# Band gaps of crystals that contain cadmium

The table lists band gaps for 13 crystals that contain cadmium, calculated with BLYP in SIESTA. The structures used here are PBEsol relaxations. The atomic mass column is taken from the chemical formula alone.

```json
[
  {"crystal": "CdHg5Sb4", "structure": "P-42m", "band gap (eV)": 0.0, "mean atomic mass (u)": 160.24},
  {"crystal": "CdPb6Se7", "structure": "R-3m", "band gap (eV)": 0.5, "mean atomic mass (u)": 136.31},
  {"crystal": "Cr2CdTe4", "structure": "spinel", "band gap (eV)": 0.0, "mean atomic mass (u)": 103.83},
  {"crystal": "In2CdSe4", "structure": "spinel", "band gap (eV)": 0.2, "mean atomic mass (u)": 93.99},
  {"crystal": "Cd3SeS2", "structure": "P3m1", "band gap (eV)": 0.9, "mean atomic mass (u)": 80.05},
  {"crystal": "Cr2CdSe4", "structure": "spinel", "band gap (eV)": 0.4, "mean atomic mass (u)": 76.04},
  {"crystal": "Sc2CdSe4", "structure": "spinel", "band gap (eV)": 0.6, "mean atomic mass (u)": 74.03},
  {"crystal": "Cd3SnS4", "structure": "Cmmm", "band gap (eV)": 0.0, "mean atomic mass (u)": 73.02},
  {"crystal": "Be5CdSb4", "structure": "P-42m", "band gap (eV)": 0.0, "mean atomic mass (u)": 64.45},
  {"crystal": "Zn3Cd5S8", "structure": "Cm", "band gap (eV)": 1.6, "mean atomic mass (u)": 63.42},
  {"crystal": "Cr2CdS4", "structure": "spinel", "band gap (eV)": 0.3, "mean atomic mass (u)": 49.23},
  {"crystal": "CdNi2O4", "structure": "I4_1/amd", "band gap (eV)": 0.0, "mean atomic mass (u)": 41.97},
  {"crystal": "Mg5CdO6", "structure": "Cmmm", "band gap (eV)": 1.8, "mean atomic mass (u)": 27.49}
]
```

Replacing one element by the next in its group does not shift the band gap steadily: Cr2CdS4 0.3 eV, Cr2CdSe4 0.4 eV, Cr2CdTe4 0.0 eV. Here the band gap says little about the mean atomic mass. As usual for BLYP, the calculated band gaps are likely smaller than measured values.